### The outward shift of the neighbours and maximum shift of a host atom of point defects in crystals that contain bromine

The 7 point defects in crystals that contain bromine in the table below are compared by their outward shift of the neighbours and maximum shift of a host atom, which were computed with the unnamed code at the PBE level.

| crystal | crystal structure | defect | mean outward shift of neighbours (Å) | max. shift of a host atom (Å) |
|---|---|---|---|---|
| Cs2Rb2BrCl3 | Pmm2 | Cl-on-Br antisite, +0.8% biaxial strain in the (100) plane, cell of 32 atoms | -0.043 | 0.065 |
| MoPBr | – | P-on-Br antisite, sheet, cell of 36 atoms | 0.054 | 0.093 |
| TaAsBr | – | Br vacancy, sheet, cell of 35 atoms | 0.805 | 1.151 |
| Cs4PBr | R-3m | Br vacancy, cell of 23 atoms | 0.087 | 0.108 |
| CuBr2 | – | Br vacancy, sheet, cell of 35 atoms | 0.394 | 0.873 |
| TlBr | rock salt | Tl vacancy, cell of 31 atoms | 0.082 | 0.086 |
| LiBr | rock salt | Br vacancy, cell of 53 atoms | -0.042 | 0.042 |

At 1.151 Å, the maximum shift of a host atom of the Br vacancy in TaAsBr is the largest in the table, whereas the Br vacancy in LiBr has the smallest maximum shift of a host atom, with 0.042 Å. The outward shift of the neighbours and the maximum shift of a host atom appear to be linked, since a larger outward shift of the neighbours generally comes with a larger maximum shift of a host atom in this set. The Tl vacancy in TlBr does not follow this trend, however: its outward shift of the neighbours is larger than that of the P-on-Br antisite in MoPBr (0.082 Å against 0.054 Å), yet its maximum shift of a host atom, 0.086 Å, is smaller than the 0.093 Å of the P-on-Br antisite in MoPBr.